**Calculated maximum shift of a host atom and density of states near the Fermi level of point defects in crystals that contain yttrium**

The maximum shift of a host atom and density of states near the Fermi level of 13 point defects in crystals that contain yttrium are shown below. They were computed with Quantum ESPRESSO at the PBEsol level.

```
crystal   crystal structure                                                                        defect  max. shift of a host atom (Å)  DOS within 0.4 eV of the Fermi level (states/eV per atom)
YSb               rock salt                                                  Sb vacancy, cell of 31 atoms                          0.032                                                       0.27
YSc                 WC type  Y-on-Sc antisite, −2.4% biaxial strain in the (0001) plane, cell of 36 atoms                          0.051                                                       1.68
YSc2N3                P-3m1                                            Y-on-Sc antisite, cell of 24 atoms                          0.061                                                       0.04
LaYB4C4                P4/m                                                   Y vacancy, cell of 39 atoms                          0.068                                                       0.14
YNbMo4                F-43m                                                  Mo vacancy, cell of 23 atoms                          0.159                                                       0.87
YAl8Cu4              I4/mmm                                   Al vacancy (10-fold site), cell of 25 atoms                          0.201                                                       0.27
YSc5N6                P-3m1                                             Li interstitial, cell of 37 atoms                          0.213                                                       0.07
YRh2            cubic Laves                                            Rh-on-Y antisite, cell of 24 atoms                          0.241                                                       0.89
Sr2Y2P2C              P-6m2                                     Y vacancy (3-fold site), cell of 27 atoms                          0.297                                                       0.37
YSe               rock salt                                             Se interstitial, cell of 33 atoms                          0.399                                                       0.47
Y3Pd4                   R-3                              Y-on-Pd antisite (site 2 of 3), cell of 28 atoms                          0.408                                                       0.57
YPbPS                P4/mmm                                              S interstitial, cell of 33 atoms                          0.425                                                       0.08
LaYCuO4                I4mm                                              Y interstitial, cell of 36 atoms                          1.681                                                       0.07
```

Among these crystals, the maximum shift of a host atom is largest for the Y interstitial in LaYCuO4 and smallest for the Sb vacancy in YSb. The values are 1.681 Å and 0.032 Å. No clear link between the density of states near the Fermi level and the maximum shift of a host atom appears in these data.